### Calculated minimum optical phonon frequency, volume per atom and maximum zone-centre phonon frequency without LO shift for a set of crystals that contain palladium

Below are 17 crystals that contain palladium with their minimum optical phonon frequency, volume per atom and maximum zone-centre phonon frequency without LO shift. The values were calculated with SevenNet-0, using SevenNet.

| crystal | structure | min. optical phonon at Γ (cm⁻¹) | volume per atom (Å³) | max. phonon at Γ, no LO shift (cm⁻¹) |
|---|---|---|---|---|
| FeCo3Ni3Pd | P-4m2 | 108 | 11.4 | 253.3 |
| Li2PdPbO4 | I-4m2 | -47 | 11.4 | 377.9 |
| Co3Pd2 | I4/mmm | 89 | 12.8 | 239.8 |
| CoPdF4 | Cmmm | 68 | 13.2 | 388.7 |
| Ni2PdPt | C2/m | 96 | 13.5 | 242.5 |
| Co2PdSi6 | P-3m1 | 52 | 13.9 | 410.0 |
| PdF2 | rutile | 42 | 14.3 | 310.5 |
| Pd7PtSi4 | Pmm2 | -56 | 14.6 | 331.6 |
| NiPdRuSi6 | I4mm | -46 | 14.9 | 329.8 |
| Ni3Ag2PdSn2 | Pm | 65 | 15.6 | 207.5 |
| CuPd2Sn | Heusler | 77 | 15.8 | 132.9 |
| Hf3CoPd2Ge3 | Amm2 | 53 | 16.5 | 222.9 |
| EuPdPtAs2 | P4/nmm | -51 | 20.0 | 209.4 |
| LaCdCuPd | F-43m | 23 | 21.2 | 104.1 |
| Pd3PtTe4 | P-3m1 | 19 | 22.4 | 109.5 |
| YPdBi | half-Heusler | 117 | 25.5 | 120.5 |
| BaPd2BiSb | Pmm2 | -35 | 26.2 | 155.5 |

Co2PdSi6 has the highest maximum zone-centre phonon frequency without LO shift in the table (410.0 cm⁻¹). The lowest maximum zone-centre phonon frequency without LO shift belongs to LaCdCuPd (104.1 cm⁻¹). On the whole, the maximum zone-centre phonon frequency without LO shift is lower where the volume per atom is larger. Compare Pd7PtSi4 with Co3Pd2: volume per atom 14.6 Å³ against 12.8 Å³, maximum zone-centre phonon frequency without LO shift 331.6 cm⁻¹ against 239.8 cm⁻¹. The volume per atom of Pd7PtSi4 is larger, and still its maximum zone-centre phonon frequency without LO shift is higher. Split the table by whether the crystals contain silicon: the 3 that do average 357.1 cm⁻¹ in maximum zone-centre phonon frequency without LO shift, the others 219.6 cm⁻¹. One point on the phonon frequencies: the negative values are imaginary frequencies, which means this form of the structure is not stable.